The mean nearest-neighbour distance, formation energy and density shown here for 15 crystals that contain platinum were obtained by calculation, with LDA as the method and SIESTA 5.4.2 as the program. Unlike the other columns, the mean atomic mass needs no calculation beyond the chemical formula.

<table>
<tr><th>crystal</th><th>mean nearest-neighbour distance (Å)</th><th>formation energy (eV/atom)</th><th>density (g/cm³)</th><th>mean atomic mass (u)</th></tr>
<tr><td>CuAuPt4Sn2 (Amm2)</td><td>2.7267</td><td>-0.22</td><td>16.62</td><td>160</td></tr>
<tr><td>Pd3Pt2 (C2/m)</td><td>2.7165</td><td>-0.02</td><td>16.42</td><td>142</td></tr>
<tr><td>Co3Pt2Re3 (P-6m2)</td><td>2.5636</td><td>-0.04</td><td>18.17</td><td>141</td></tr>
<tr><td>Cd2Pt (antifluorite)</td><td>2.7113</td><td>-0.13</td><td>11.36</td><td>140</td></tr>
<tr><td>Pt2Te3S (P3m1)</td><td>2.6193</td><td>-0.32</td><td>10.11</td><td>134</td></tr>
<tr><td>PtSn3Te8 (C2/m)</td><td>2.8926</td><td>-0.19</td><td>7.64</td><td>131</td></tr>
<tr><td>CuPt (CsCl type)</td><td>2.5547</td><td>-0.10</td><td>16.73</td><td>129</td></tr>
<tr><td>MnPtSb (half-Heusler)</td><td>2.6472</td><td>-0.07</td><td>10.81</td><td>124</td></tr>
<tr><td>SrPtAs (P6_3/mmc)</td><td>2.7242</td><td>-1.04</td><td>8.76</td><td>119</td></tr>
<tr><td>PtSnSe4 (P2_1/m)</td><td>2.5815</td><td>-0.37</td><td>7.74</td><td>105</td></tr>
<tr><td>AlCuPt (half-Heusler)</td><td>2.4469</td><td>-0.21</td><td>10.51</td><td>95</td></tr>
<tr><td>NiPtSi (half-Heusler)</td><td>2.3890</td><td>-0.18</td><td>11.15</td><td>94</td></tr>
<tr><td>VPtSi (half-Heusler)</td><td>2.4811</td><td>-0.43</td><td>9.68</td><td>91</td></tr>
<tr><td>Co2PtIrSi4 (Pm)</td><td>2.2798</td><td>-0.70</td><td>10.11</td><td>77</td></tr>
<tr><td>Al8Cu2PtRu (C222)</td><td>2.5222</td><td>-0.38</td><td>5.96</td><td>53</td></tr>
</table>

As a rule, though not a strict one, the crystals with a higher density are also those with a higher formation energy. Co2PtIrSi4 does not fit this tendency: its density is higher than that of PtSn3Te8 (10.11 g/cm³ against 7.64 g/cm³), yet its formation energy is lower (-0.70 eV/atom against -0.19 eV/atom). A second exception concerns CuAuPt4Sn2 and MnPtSb. CuAuPt4Sn2 has the higher density, 16.62 g/cm³ against 10.81 g/cm³, yet its formation energy is lower than that of MnPtSb, -0.22 eV/atom against -0.07 eV/atom. No crystal in the table exceeds Pd3Pt2 in formation energy, which reaches -0.02 eV/atom there, and none falls below SrPtAs, at -1.04 eV/atom.